For 11 crystals that contain tin, we calculated the band gaps with HSE06@PBE, using GPAW, and collect the results in the following table. Before these calculations, the structures were relaxed with a different method, rVV10. The mean atomic mass is given for reference. It depends only on the formula and was not computed.

| crystal | mean atomic mass (u) | band gap (eV) |
|---|---|---|
| Sn4NClF4 (Cm) | 60.03 | 2.599 |
| MgZnSn2O4 (P4/nmm) | 48.89 | 2.068 |
| GeSnO2 (P4/nmm) | 55.83 | 1.756 |
| SnPb3O4 (I4mm) | 100.54 | 1.577 |
| SnS (Pnma) | 75.38 | 1.423 |
| ZnSn3O4 (Pmm2) | 60.69 | 1.243 |
| Ge4Sn4TeSe7 (Pm) | 90.36 | 1.081 |
| SnPbSeS (Pmn2_1) | 109.24 | 0.837 |
| Sn4TeSeS2 (Pm) | 93.19 | 0.796 |
| GeSnTeSe (R3m) | 99.48 | 0.735 |
| Sn4TeSeSO (Pm) | 91.18 | 0.467 |

At the two ends of the range in band gap are Sn4NClF4, with 2.599 eV, and Sn4TeSeSO, with 0.467 eV. In most cases, a larger band gap goes together with a lower mean atomic mass. SnPb3O4 is an exception to this trend: its band gap is larger than that of Ge4Sn4TeSe7 (1.577 eV against 1.081 eV), yet its mean atomic mass is higher (100.54 u against 90.36 u). If the table is split into the 5 crystals that contain selenium and the others, the mean band gap is 0.783 eV for the first group and 1.778 eV for the second.